## Comparison of crystals of two elements by density and volume per atom

We calculate density and volume per atom for 9 crystals of two elements with PBE+D4, using GPAW, and list them below. Mean atomic masses come from the chemical formulas, not from the calculations.

| crystal | mean atomic mass (u) | density (g/cm³) | volume per atom (Å³) |
|---|---|---|---|
| SiO2 (R32) | 20.03 | 2.05 | 16.2 |
| GaAs (Cmmm) | 72.32 | 6.28 | 19.1 |
| PtSn (NiAs type) | 156.90 | 12.89 | 20.2 |
| ZrS (rock salt) | 61.64 | 5.89 | 17.4 |
| MoTe2 (P6_3/mmc) | 117.05 | 8.08 | 24.1 |
| ScAl3 (Cu3Au type) | 31.48 | 3.13 | 16.7 |
| TaS2 (P6_3/mmc) | 81.69 | 7.18 | 18.9 |
| ZnS (wurtzite) | 48.72 | 4.16 | 19.5 |
| SnSe2 (CdI2 type) | 92.22 | 5.94 | 25.8 |

Crystals with a larger volume per atom tend to have a higher mean atomic mass as well. Compare ZnS with TaS2: the volume per atom of ZnS is larger at 19.5 Å³ (against 18.9 Å³), but its mean atomic mass of 48.72 u is lower than the 81.69 u of TaS2. The volume per atom ranges from 16.2 Å³ for SiO2 to 25.8 Å³ for SnSe2.